Crystals that contain sodium: band gap and volume per atom

In this exercise we examine 6 crystals that contain sodium. The table reports their band gap and volume per atom, each calculated with LDA as implemented in GPAW 26.7.0.

\begin{tabular}{lrrr}
\hline
crystal & structure & band gap (eV) & volume per atom (Å³) \\
\hline
NaInSe2 & R-3m & 0.9 & 22.778 \\
NaBiS2 & I4\_1/amd & 0.6 & 22.136 \\
Na2Cu2TeSe & P4mm & 0.2 & 19.323 \\
NaMoO2 & R-3m & 0.0 & 9.852 \\
NaTaS3 & cubic perovskite & 0.0 & 21.398 \\
NaLi5 & P-62m & 0.0 & 21.547 \\
\hline
\end{tabular}

A larger band gap is generally accompanied by a larger volume per atom in this table. Consider, as a counterexample, Na2Cu2TeSe and NaLi5. The band gap is 0.2 eV for Na2Cu2TeSe and 0.0 eV for NaLi5, whereas the volume per atom is 19.323 Å³ and 21.547 Å³, so the volume per atom of Na2Cu2TeSe is smaller despite its larger band gap.

Band gaps calculated with LDA are usually smaller than measured ones. The volumes from LDA are usually a little smaller than the measured values, and the densities correspondingly a little too high.